# Table of distance to the site's neighbours, substitution energy and change in volume per atom for point defects in crystals that contain tungsten

Below are distance to the site's neighbours, substitution energy and change in volume per atom of 9 point defects in crystals that contain tungsten, all computed with SevenNet-0 using SevenNet 0.13.0.

| crystal | crystal structure | defect | mean distance to neighbours (Å) | substitution energy (eV) | change in volume (%) |
|---|---|---|---|---|---|
| W | bcc | Gd-doped, cell of 32 atoms | 2.86 | 1.6 | 1.229 |
| WSiC2 | P6_3mc | Cr-doped, cell of 32 atoms | 2.00 | -0.5 | -1.791 |
| CrW2MoN4 | P-3m1 | Mn-doped, cell of 32 atoms | 2.25 | 0.1 | -1.046 |
| W2MoSi6 | C222 | Nb-doped, cell of 36 atoms | 2.67 | -0.2 | 0.832 |
| GaW3 | Pm-3n | Pb-doped, cell of 32 atoms | 2.89 | 2.6 | 1.506 |
| WMo2 | CdI2 type | Zr-doped, cell of 27 atoms | 2.86 | 0.1 | 1.313 |
| ZrWMo2Si4 | Pmm2 | Ta-doped, cell of 32 atoms | 2.62 | -0.7 | 0.472 |
| WP | I4_1md | Se-doped, cell of 36 atoms | 2.66 | 0.7 | 2.520 |
| Hf4WC5 | R-3m | Ti-doped, cell of 30 atoms | 2.25 | 0.3 | -1.107 |

Crystals whose change in volume per atom is larger tend to have a larger distance to the site's neighbours as well. An exception: Se-doped WP has the larger change in volume per atom (2.520 % against 1.229 % for Gd-doped W) but a smaller distance to the site's neighbours (2.66 Å against 2.86 Å). Values of distance to the site's neighbours run from 2.00 Å (Cr-doped WSiC2) up to 2.89 Å (Pb-doped GaW3). Defect energies are for neutral defects, with atoms exchanged with the pure elements.